The table below gathers 10 crystals of space group R-3m that contain lead and gives their elastic constant C33, formation energy and elastic constant C13, all calculated with PET-MAD-S 1.6 in UPET.

| crystal | C33 (GPa) | formation energy (eV/atom) | C13 (GPa) |
|---|---|---|---|
| AlPd3Pb2 | 184 | -0.348 | 83 |
| GaPd3Pb2 | 181 | -0.318 | 78 |
| Al7Pb | 114 | 0.166 | 51 |
| CdPbS2 | 101 | -0.718 | 50 |
| Ag4PbSb2 | 74 | 0.011 | 47 |
| MgPb3S4 | 100 | -0.914 | 46 |
| ZnPbSe2 | 107 | -0.585 | 44 |
| MgPb3Se4 | 81 | -0.852 | 40 |
| Pb6As3P | 42 | 0.192 | 37 |
| HgPbTe2 | 60 | -0.277 | 35 |

Knowing the formation energy of a crystal here says little about its elastic constant C33, as the two do not follow each other in any clear way. MgPb3S4 has the lowest formation energy in the table (-0.914 eV/atom), and Pb6As3P the highest (0.192 eV/atom).